Table of formation energy, bulk modulus, elastic constant C44 and shear modulus for 9 crystals that contain nickel. The calculations were done in MACE with MACE-MPA-0.

```
crystal	structure	formation energy (eV/atom)	bulk modulus (GPa)	C44 (GPa)	shear modulus (GPa)
ZnNiPCl	I-4m2	-0.25	75.16	7.3	11.1
InNi	CsCl type	-0.10	117.85	58.3	36.5
Al4NiCu	P4/mmm	-0.22	104.04	46.6	51.3
In3Ni9C	P4/mmm	-0.06	155.86	82.1	67.9
TiFeNiRe	P4mm	-0.05	182.12	84.9	45.8
TiNbNi4	F-43m	-0.25	191.43	93.4	81.9
FeCo2Ni4	R-3m	0.02	196.92	81.2	92.4
Co4Ni4CN	P4/mmm	0.15	209.65	57.6	81.1
InNiCu2	F-43m	-0.01	125.71	73.6	25.3
```

Bulk modulus and formation energy tend to go up together here: where the bulk modulus is higher, the formation energy is mostly higher as well. Not every pair follows it. For TiNbNi4 the bulk modulus is 191.43 GPa and for InNiCu2 it is 125.71 GPa, but the formation energy of TiNbNi4 (−0.25 eV/atom) is lower than that of InNiCu2 (−0.01 eV/atom).